# A table of density and volume per atom for crystals of space group Fmm2

Below are 10 crystals of space group Fmm2 with their density and volume per atom, calculated with PBE using VASP.

<table>
<tr><th>crystal</th><th>density (g/cm³)</th><th>volume per atom (Å³)</th></tr>
<tr><td>PdWSi</td><td>12.2</td><td>14.5</td></tr>
<tr><td>W5Si9Sn</td><td>10.0</td><td>14.3</td></tr>
<tr><td>CdRh2Ge3</td><td>8.7</td><td>17.1</td></tr>
<tr><td>Nb4C3N</td><td>7.7</td><td>11.4</td></tr>
<tr><td>Zn2Hg2TeSe3</td><td>6.5</td><td>28.4</td></tr>
<tr><td>In2B2As3P</td><td>5.2</td><td>20.1</td></tr>
<tr><td>AlGa3Sb2P2</td><td>4.5</td><td>25.2</td></tr>
<tr><td>Cs2SnI3Br3</td><td>4.2</td><td>44.5</td></tr>
<tr><td>Rb2SnI3Br3</td><td>4.0</td><td>42.1</td></tr>
<tr><td>K2SnI3Br3</td><td>3.7</td><td>40.7</td></tr>
</table>

Crystals with a higher density tend to have a smaller volume per atom. PdWSi and Nb4C3N run the other way. The density of PdWSi, at 12.2 g/cm³, is higher than the 7.7 g/cm³ of Nb4C3N, yet the volume per atom of PdWSi is larger, at 14.5 Å³ against 11.4 Å³. PdWSi is the denser of the two although it has the larger volume per atom. The reason is that its atoms are heavier on average, 106.12 u against 52.71 u for Nb4C3N. Another exception is Cs2SnI3Br3 compared with K2SnI3Br3. Its density is higher, 4.2 g/cm³ against 3.7 g/cm³. Its volume per atom, at 44.5 Å³, is nonetheless larger than that of K2SnI3Br3, at 40.7 Å³. Why is Cs2SnI3Br3 denser than K2SnI3Br3 when its atoms take up more room? Its mean atomic mass is 111.66 u, against 90.81 u for K2SnI3Br3, and that outweighs the larger volume per atom.